# Density, longitudinal speed of sound and basal-plane thermal expansion coefficient at 300 K of crystals of space group P6_3/mmc

We tabulate the density, longitudinal speed of sound and basal-plane thermal expansion coefficient at 300 K for 8 crystals of space group P6_3/mmc. Every entry was calculated. The method is PET-OMAD-S, and the program is UPET.

| crystal | density (g/cm³) | longitudinal speed of sound (km/s) | basal-plane thermal expansion coefficient at 300 K (×10⁻⁶/K) |
|---|---|---|---|
| KLiTe | 3.18 | 3.26 | 28 |
| BaAgBi | 7.84 | 2.90 | 12 |
| Ti2Sn | 6.72 | 5.25 | 11 |
| BaAgSb | 6.67 | 3.38 | 10 |
| BaAgAs | 6.59 | 3.65 | 9 |
| InAuO2 | 9.75 | 4.35 | 7 |
| NaNbS2 | 4.27 | 5.73 | 6 |
| ReB2 | 12.83 | 7.19 | 4 |

The longitudinal speed of sound mostly falls as the basal-plane thermal expansion coefficient at 300 K grows. A few crystals may break this pattern. Compare Ti2Sn with BaAgAs. The basal-plane thermal expansion coefficient at 300 K is larger for Ti2Sn, at 11 ×10⁻⁶/K against 9 ×10⁻⁶/K. The longitudinal speed of sound of Ti2Sn, 5.25 km/s, is nevertheless higher than that of BaAgAs, 3.65 km/s.